Crystals that contain bismuth: density, mean nearest-neighbour distance and formation energy

For 14 crystals that contain bismuth, the table gives the density, mean nearest-neighbour distance and formation energy as calculated in MACE at the MACE-MPA-0 level.

| crystal | density (g/cm³) | mean nearest-neighbour distance (Å) | formation energy (eV/atom) |
|---|---|---|---|
| K2TlBi3S6 (C2/m) | 5.45 | 2.9557 | -0.69 |
| SiBi12O20 (I23) | 8.71 | 2.0654 | -1.53 |
| InAg4Bi (P-6m2) | 9.69 | 2.8665 | 0.06 |
| ScBiO3 (R-3c) | 7.40 | 2.1580 | -2.44 |
| AuBi2 (fluorite) | 11.60 | 3.0574 | -0.03 |
| Y4BiSb3 (Pm-3m) | 6.32 | 3.1259 | -1.10 |
| Sn2Pb4Bi2O13 (Imm2) | 8.48 | 2.1670 | -1.37 |
| Cs4Bi2AsCl3 (Cm) | 3.83 | 3.1631 | -1.13 |
| LaScAlBiO6 (P4/n) | 6.99 | 2.0442 | -2.92 |
| MgBi2O5 (Cmcm) | 6.69 | 2.1624 | -1.53 |
| Ni6Ag2BiSb (Pmm2) | 9.36 | 2.5050 | 0.21 |
| Al4Bi3AsO12 (R3m) | 7.05 | 1.9218 | -2.20 |
| CsRbAgBiCl6 (F-43m) | 3.78 | 2.9618 | -1.45 |
| Bi2O3 (P2_1/c) | 8.98 | 2.1944 | -1.39 |

The formation energy is highest for Ni6Ag2BiSb, at 0.21 eV/atom, and lowest for LaScAlBiO6, at -2.92 eV/atom. There is a tendency for the mean nearest-neighbour distance to be larger when the formation energy is higher.

Ni6Ag2BiSb and Cs4Bi2AsCl3 run counter to this tendency. The formation energy of Ni6Ag2BiSb (0.21 eV/atom) exceeds that of Cs4Bi2AsCl3 (-1.13 eV/atom), whereas the mean nearest-neighbour distance of Ni6Ag2BiSb (2.5050 Å) is smaller than that of Cs4Bi2AsCl3 (3.1631 Å). For the 7 entries that contain oxygen, the mean formation energy comes to -1.91 eV/atom. The other entries average -0.59 eV/atom.